**Summary of Young's modulus, band gap and Debye temperature in crystals of space group P-4m2 that contain nitrogen**

For 9 crystals of space group P-4m2 that contain nitrogen, Young's modulus, band gap and Debye temperature were calculated with r2SCAN in VASP 6.6.1 and are tabulated below.

```
crystal    Young's modulus (GPa)  band gap (eV)  elastic Debye temperature (K)
In2PN                        103          0.000                          322.9
InAlN2                       220          1.564                          558.4
ScInN2                       129          1.621                          411.3
Al2GaInN4                    254          2.200                          638.2
Y2AlInN4                     122          0.537                          400.4
GaBN2                        447          3.609                          946.4
In2AsN                        86          0.000                          275.0
Sc2AlInN4                    143          2.177                          488.1
AlInB2N4                     362          2.222                          849.3
```

In this table, the Debye temperature follows the Young's modulus in rank for every crystal. GaBN2 shows the highest Debye temperature here (946.4 K), while In2AsN shows the lowest (275.0 K).